# Table of density of states near the Fermi level and work function for films that contain vanadium

The table lists the density of states near the Fermi level and work function of 9 films that contain vanadium, calculated with PBEsol in VASP 6.6.1. The structures were not relaxed with the method used here but were obtained earlier with PBE.

```
crystal         crystal structure                     film  DOS within 0.2 eV of the Fermi level (states/eV per atom)  work function (eV)
TiVO4(100)                  I-4m2                    7.5 Å                                                       0.39                4.74
VO2(001)                   rutile                    7.1 Å                                                       0.46                4.87
VC(001)                 rock salt                    4.2 Å                                                       0.50                4.03
NbVN2(11-20)                 P3m1                    7.8 Å                                                       0.56                3.96
VN(11-20)                 WC type                    8.2 Å                                                       0.66                4.16
VAl3(100)                  I4/mmm                    5.7 Å                                                       0.70                4.47
TiVCo2Si2(100)             Pmn2_1                    7.2 Å                                                       1.18                4.61
TiNb3V2(010)                    –  14 Å, Ti at the surface                                                       1.55                4.65
VNiPt(010)                   Imm2                    3.7 Å                                                       2.19                4.75
```

VO2(001) has the largest work function in the table (4.87 eV). The smallest work function is found for NbVN2(11-20) (3.96 eV). In this set of crystals, work function and density of states near the Fermi level appear to be unrelated.

The work function hardly differs between TiVO4(100) and VNiPt(010), 4.74 eV against 4.75 eV, whereas the density of states near the Fermi level differs clearly, 0.39 states/eV per atom against 2.19 states/eV per atom. Among the 3 crystals that contain titanium, the work function averages 4.67 eV, and among the others it averages 4.37 eV.